Calculated minimum direct gap, electron affinity and ionisation energy for films with (010) faces that contain oxygen

The table below lists the minimum direct gap, electron affinity and ionisation energy of 10 films with (010) faces that contain oxygen, all calculated with LDA in VASP 6.6.1. The structures used here were not relaxed with the same method: they had been relaxed with PBEsol beforehand.

| crystal | crystal structure | film | minimum direct gap (eV) | electron affinity (eV) | ionisation energy (eV) |
|---|---|---|---|---|---|
| YTaO4(010) | P2/c | 16.3 Å | 4.1 | 3.915 | 7.918 |
| Si3GeO8(010) | Immm | 9.0 Å | 3.0 | 5.073 | 8.068 |
| TiO2(010) | Pbca | 9.2 Å | 2.5 | 5.699 | 8.219 |
| SiGeO4(010) | Cmmm | 15.3 Å | 2.3 | 5.705 | 7.995 |
| Ti2N2O(010) | Cmc2_1 | 12.0 Å | 2.0 | 2.998 | 4.931 |
| MgSnO2(010) | P2_1/m | 7.0 Å | 1.7 | 3.201 | 4.877 |
| SnSiO4(010) | Cmmm | 12.9 Å | 1.6 | 6.103 | 7.601 |
| GeSnO4(010) | Cmmm | 13.1 Å | 1.0 | 6.806 | 7.761 |
| Cd2SnO4(010) | Pbam | 5.0 Å | 0.9 | 5.144 | 6.043 |
| K2PdO2(010) | Immm | 10.5 Å | 0.2 | 2.210 | 2.356 |

Crystals with a higher ionisation energy mostly have a larger minimum direct gap as well, although this is a tendency rather than a strict rule. Compare GeSnO4(010) with Ti2N2O(010). Although GeSnO4(010) has the higher ionisation energy of the two (7.761 eV against 4.931 eV), its minimum direct gap of 1.0 eV is smaller than the 2.0 eV of Ti2N2O(010). Although YTaO4(010) and SiGeO4(010) agree closely in ionisation energy (7.918 eV and 7.995 eV), the minimum direct gap of YTaO4(010) is 4.1 eV and that of SiGeO4(010) is 2.3 eV.